Crystals of space group Fmmm: volumes per atom

We ran PBE in VASP on 8 crystals of space group Fmmm. What came out is the volumes per atom you see in the table. The mean atomic mass is just the formula, worked out. No calculation needed.

| crystal | mean atomic mass (u) | volume per atom (Å³) |
|---|---|---|
| Be3H2 | 5.81 | 8.8 |
| NaH4 | 5.40 | 9.3 |
| NaB2 | 14.87 | 14.2 |
| AlClF2 | 25.11 | 16.0 |
| Ta4Al | 150.16 | 17.8 |
| Ga | 69.72 | 20.1 |
| WSe2 | 113.93 | 22.8 |
| Cs | 132.91 | 117.5 |

The volume per atom runs from 8.8 Å³ for Be3H2 up to 117.5 Å³ for Cs. Now compare the mean atomic mass with the volume per atom. A higher mean atomic mass mostly comes with a larger volume per atom. Here's an exception. The mean atomic mass of Ta4Al, 150.16 u, is higher than the 113.93 u of WSe2. Even so, the volume per atom of Ta4Al is smaller: 17.8 Å³, where WSe2 has 22.8 Å³.